The data set covers 7 films that contain germanium. For each of them it gives the mean nearest-neighbour distance, ionisation energy and surface energy, calculated with r2SCAN+D3(BJ)-ATM using the unnamed code.

| crystal | crystal structure | film | mean nearest-neighbour distance (Å) | ionisation energy (eV) | surface energy (J/m²) |
|---|---|---|---|---|---|
| MgGeN2(100) | Pna2_1 | 5.5 Å | 1.82 | 5.081 | 1.88 |
| Ca2Ge3O8(110) | C2/m | 15.4 Å | 1.89 | 7.021 | 1.12 |
| Cu2GeS3(010) | Cc | 5.7 Å | 2.22 | 5.319 | 0.59 |
| GeO2(110) | rutile | 6.3 Å | 1.81 | 8.459 | 1.11 |
| Si2GeSnC2(11-20) | P3m1 | 5.3 Å | 1.96 | 4.680 | 1.28 |
| SiGeO4(100) | Cmmm | 9.2 Å | 1.76 | 8.160 | 1.64 |
| ThGeO4(001) | I4_1/a | 14.3 Å | 1.86 | 7.040 | 1.21 |

Across the table, a smaller mean nearest-neighbour distance is mostly found in crystals whose ionisation energy is higher. Not every pair follows this. Ca2Ge3O8(110) has a higher ionisation energy than MgGeN2(100), 7.021 eV against 5.081 eV, yet its mean nearest-neighbour distance is larger: 1.89 Å against 1.82 Å. The largest mean nearest-neighbour distance in the table belongs to Cu2GeS3(010), at 2.22 Å, and the smallest to SiGeO4(100), at 1.76 Å.